The following table gives density of states near the Fermi level, change in volume per atom and distance to the site's neighbours for 14 point defects in crystals that contain calcium. The values were obtained with PBE, as implemented in VASP.

```
crystal     crystal structure                      defect  DOS within 0.4 eV of the Fermi level (states/eV per atom)  change in volume (%)  mean distance to neighbours (Å)
SrCaCu2O4              I4/mmm                    12.5% Au                                                       0.19                   1.9                             2.05
CaCuP                P6_3/mmc  Ni-doped, cell of 24 atoms                                                       0.15                  −0.4                             2.27
CaMnSi                 P4/nmm                      25% Fe                                                       0.67                  −1.7                             2.37
Ca2ZnSi2Ge               Pmm2  Al-doped, cell of 24 atoms                                                       0.37                   0.5                             2.42
Ca3LaSi8                P-4m2                    12.5% Al                                                       0.30                   0.8                             2.45
CaCu2Si2               I4/mmm                      10% Ge                                                       0.32                   0.8                             2.48
CaPd2Ge2               I4/mmm                      25% Ga                                                       0.52                   0.1                             2.54
CaBe2Ge2               P4/nmm  Pb-doped, cell of 30 atoms                                                       0.15                   3.0                             2.58
CaSi2               CdI2 type  In-doped, cell of 27 atoms                                                       0.19                   2.6                             2.58
CaRh2             cubic Laves  Pt-doped, cell of 24 atoms                                                       0.99                   0.3                             2.70
CaIrSi3                  I4mm  In-doped, cell of 25 atoms                                                       0.35                   2.8                             2.78
CaPt2             cubic Laves  Hf-doped, cell of 24 atoms                                                       0.63                  −1.1                             3.18
Ca2LiMg               Heusler  Zr-doped, cell of 32 atoms                                                       0.94                  −3.0                             3.20
CaZn2Sb2                P-3m1  Sr-doped, cell of 30 atoms                                                       0.06                   1.1                             3.31
```

The change in volume per atom and the density of states near the Fermi level tend to run in opposite directions: a larger change in volume per atom usually comes with a lower density of states near the Fermi level. In-doped CaIrSi3 and Ni-doped CaCuP run against this tendency. The change in volume per atom is 2.8 % for In-doped CaIrSi3 and −0.4 % for Ni-doped CaCuP, but the density of states near the Fermi level of In-doped CaIrSi3, 0.35 states/eV per atom, is higher than that of Ni-doped CaCuP, 0.15 states/eV per atom. Hf-doped CaPt2 and Pt-doped CaRh2 form another exception. Although Pt-doped CaRh2 has the larger change in volume per atom of the two, at 0.3 % compared with −1.1 %, its density of states near the Fermi level of 0.99 states/eV per atom is higher than the 0.63 states/eV per atom of Hf-doped CaPt2. The largest change in volume per atom belongs to Pb-doped CaBe2Ge2 (3.0 %). The smallest belongs to Zr-doped Ca2LiMg (−3.0 %).